What follows are the calculated lattice parameter c, Poisson's ratio and mean nearest-neighbour distance of 10 crystals of space group Pmc2_1 that contain silicon. The method was PET-OMat-S, and the program was UPET.

<table>
<tr><th>crystal</th><th>c (Å)</th><th>Poisson's ratio</th><th>mean nearest-neighbour distance (Å)</th></tr>
<tr><td>Pd2SiGe</td><td>5.7298</td><td>0.35</td><td>2.4824</td></tr>
<tr><td>ZrPdSi2</td><td>7.0910</td><td>0.34</td><td>2.5348</td></tr>
<tr><td>PdPtSi2</td><td>5.6031</td><td>0.33</td><td>2.4389</td></tr>
<tr><td>CoPtSiGe</td><td>5.4117</td><td>0.32</td><td>2.3418</td></tr>
<tr><td>VCo4Si</td><td>4.8863</td><td>0.31</td><td>2.3571</td></tr>
<tr><td>VPdSi2</td><td>5.6470</td><td>0.31</td><td>2.4620</td></tr>
<tr><td>NiIrSiGe</td><td>5.5104</td><td>0.31</td><td>2.3834</td></tr>
<tr><td>PdIrSi2</td><td>5.5309</td><td>0.30</td><td>2.4264</td></tr>
<tr><td>TaPt2Si3</td><td>5.5770</td><td>0.30</td><td>2.4767</td></tr>
<tr><td>V2SiGe</td><td>6.0356</td><td>0.29</td><td>2.4610</td></tr>
</table>

At the top of the mean nearest-neighbour distance scale sits ZrPdSi2, with 2.5348 Å. At the bottom sits CoPtSiGe, with 2.3418 Å. As a rule, the lattice parameter c is larger where the mean nearest-neighbour distance is larger. Compare TaPt2Si3 with V2SiGe. The mean nearest-neighbour distance is 2.4767 Å for TaPt2Si3 and 2.4610 Å for V2SiGe. The lattice parameter c is 5.5770 Å for TaPt2Si3 and 6.0356 Å for V2SiGe. So TaPt2Si3 has the larger mean nearest-neighbour distance but the smaller lattice parameter c.